Below you will find 9 point defects in crystals that contain nitrogen. Their maximum gap near the Fermi level and maximum shift of a host atom were calculated with PBE, and Quantum ESPRESSO 7.5 was the program used.

| crystal | crystal structure | defect | max. gap near the Fermi level (eV) | max. shift of a host atom (Å) |
|---|---|---|---|---|
| Zr3N4 | Fd-3m | F interstitial, cell of 29 atoms | 0.829 | 2.150 |
| B4P3N | Pmm2 | B interstitial, cell of 33 atoms | 0.705 | 1.399 |
| ZnSiN2 | P3m1 | Zn interstitial, cell of 37 atoms | 0.725 | 1.163 |
| Ge3N4 | I-43d | Ge interstitial, cell of 29 atoms | 0.809 | 1.104 |
| Si3N4 | P31c | Si vacancy (site 1 of 2), cell of 27 atoms | 2.770 | 1.075 |
| CaCN2 | R-3m | O interstitial, cell of 33 atoms | 2.723 | 0.947 |
| Si3Ge3N8 | Cc | Si vacancy (site 1 of 3), cell of 27 atoms | 2.207 | 0.344 |
| Li16Nb2N8O | R-3 | Li vacancy (next to 6 Li and 4 N), cell of 26 atoms | 3.425 | 0.220 |
| AlBN2 | R3m | Al vacancy (site 2 of 2), cell of 31 atoms | 2.590 | 0.157 |

Next, compare maximum gap near the Fermi level and maximum shift of a host atom. In this table, a larger maximum gap near the Fermi level usually goes along with a smaller maximum shift of a host atom. Not every pair follows it. Compare the F interstitial in Zr3N4 and the Zn interstitial in ZnSiN2: the maximum gap near the Fermi level of the F interstitial in Zr3N4 is 0.829 eV, that of the Zn interstitial in ZnSiN2 is 0.725 eV, but for the maximum shift of a host atom we find 2.150 Å for the F interstitial in Zr3N4 and 1.163 Å for the Zn interstitial in ZnSiN2, so the maximum shift of a host atom of the F interstitial in Zr3N4 is larger. Looking down the column, the Li vacancy in Li16Nb2N8O has the largest maximum gap near the Fermi level in the table (3.425 eV), while the B interstitial in B4P3N has the smallest (0.705 eV).